Here are 12 crystals that contain gallium with their volume per atom and band gap. The values come from r2SCAN calculations run in the unnamed code.

```json
[
  {"crystal": "GaInCu2Te4", "structure": "I-4", "volume per atom (Å³)": 28.82, "band gap (eV)": 0.596},
  {"crystal": "Ga3In3Sb2As2P2", "structure": "Pmn2_1", "volume per atom (Å³)": 26.57, "band gap (eV)": 0.226},
  {"crystal": "GaSe", "structure": "Pnnm", "volume per atom (Å³)": 26.30, "band gap (eV)": 1.513},
  {"crystal": "Ga2In2AsP3", "structure": "Cm", "volume per atom (Å³)": 23.46, "band gap (eV)": 1.080},
  {"crystal": "Ga6SbP5", "structure": "P3m1", "volume per atom (Å³)": 21.57, "band gap (eV)": 0.000},
  {"crystal": "Y2Ga8Cu", "structure": "P4/mmm", "volume per atom (Å³)": 18.33, "band gap (eV)": 0.000},
  {"crystal": "Sc2GaCu", "structure": "P4/mmm", "volume per atom (Å³)": 17.91, "band gap (eV)": 0.000},
  {"crystal": "TiGa2Ag", "structure": "P3m1", "volume per atom (Å³)": 16.97, "band gap (eV)": 0.000},
  {"crystal": "Sc2GaInN4", "structure": "P3m1", "volume per atom (Å³)": 13.91, "band gap (eV)": 1.750},
  {"crystal": "YSc3GaN5", "structure": "R3m", "volume per atom (Å³)": 11.61, "band gap (eV)": 0.705},
  {"crystal": "BaZrGa2O6", "structure": "P4/mmm", "volume per atom (Å³)": 11.30, "band gap (eV)": 1.942},
  {"crystal": "LiGaCo2O4", "structure": "C2/m", "volume per atom (Å³)": 9.73, "band gap (eV)": 0.000}
]
```

Within this table, knowing the volume per atom doesn't help much in guessing the band gap. GaInCu2Te4 has the largest volume per atom in the table at 28.82 Å³, and LiGaCo2O4 the smallest at 9.73 Å³.